Log entry, films with (10-10) faces that contain tin: surface energy, density of states near the Fermi level and work function

We ran PBE calculations in VASP 6.6.1 on 11 films with (10-10) faces that contain tin and collected their surface energy, density of states near the Fermi level and work function in the table below.

```
crystal,crystal structure,film,surface energy (J/m²),DOS within 0.2 eV of the Fermi level (states/eV per atom),work function (eV)
Na2LiSn(10-10),P6_3/mmc,13.0 Å,0.483,0.536,2.953
La2Sn(10-10),P6_3/mmc,19.7 Å,0.781,1.206,3.192
InSn(10-10),NiAs type,15.9 Å,0.404,0.574,3.996
GaSn(10-10),NiAs type,3.8 Å,0.459,0.636,4.099
AuSn(10-10),NiAs type,7.6 Å,0.535,0.562,4.138
Cu3AuSn4(10-10),P-3m1,7.4 Å,0.697,0.553,4.180
AuPdSn2(10-10),P-3m1,11.0 Å,0.678,0.524,4.194
CuPd3Sn4(10-10),P-3m1,10.7 Å,0.816,0.406,4.215
ZnPtSn2(10-10),P-3m1,11.4 Å,0.636,0.467,4.264
YAuSn(10-10),P6_3mc,4.1 Å,1.108,1.035,4.318
LiAuSn(10-10),P6_3/mmc,12.3 Å,0.890,0.324,4.618
```

Where the work function is larger, the surface energy is usually higher too. An exception to watch for is AuSn(10-10). Its work function of 4.138 eV is above the 3.192 eV of La2Sn(10-10), and still its surface energy (0.535 J/m²) is lower than that of La2Sn(10-10) (0.781 J/m²). InSn(10-10) and Na2LiSn(10-10) are another exception: InSn(10-10) has the larger work function (3.996 eV against 2.953 eV), yet its surface energy is lower (0.404 J/m² against 0.483 J/m²).